**Crystals that contain beryllium: mean nearest-neighbour distance, band gap and density of states near the Fermi level**

This table summarises the mean nearest-neighbour distance, band gap and density of states near the Fermi level of 11 crystals that contain beryllium. The values are not measured but were calculated with PBE in VASP. The mean atomic mass given in the table is not a result of the calculations but follows directly from the formula.

| crystal | mean nearest-neighbour distance (Å) | band gap (eV) | DOS within 0.2 eV of the Fermi level (states/eV per atom) | mean atomic mass (u) |
|---|---|---|---|---|
| BeTe (rock salt) | 2.6807 | 0.00 | 0.312 | 68.3 |
| BeCd2 (Amm2) | 2.5813 | 0.00 | 0.264 | 77.9 |
| Be3TlBi2P (P-6m2) | 2.4743 | 0.00 | 0.361 | 97.2 |
| Be4InAu3 (R3) | 2.4334 | 0.00 | 0.233 | 92.7 |
| Be3GaBi2P (P-6m2) | 2.3990 | 0.00 | 0.262 | 78.0 |
| Be2Ge (antifluorite) | 2.3334 | 0.00 | 0.097 | 30.2 |
| BeGeAs2 (R3m) | 2.3241 | 0.00 | 0.058 | 57.9 |
| Be3InAs2P (P-6m2) | 2.3096 | 0.00 | 0.292 | 46.1 |
| ScBe5 (P6/mmm) | 2.2622 | 0.00 | 0.258 | 15.0 |
| TiBeB (P-6m2) | 2.0812 | 0.00 | 0.400 | 22.6 |
| BeCu3O4 (Cm) | 1.8010 | 0.00 | 0.686 | 33.0 |

BeTe stands at the upper end of the range, with a mean nearest-neighbour distance of 2.6807 Å, and BeCu3O4 at the lower end, with 1.8010 Å. As a rule, though with some exceptions, the crystals with a higher mean atomic mass are also those with a larger mean nearest-neighbour distance. Be4InAu3 departs from this tendency. Its mean atomic mass is higher than that of BeTe (92.7 u against 68.3 u), yet its mean nearest-neighbour distance is smaller (2.4334 Å against 2.6807 Å). With PBE, calculated band gaps tend to fall below the measured values. Calculations of this kind do not establish whether all of these crystals can be made, and some of them exist only on paper.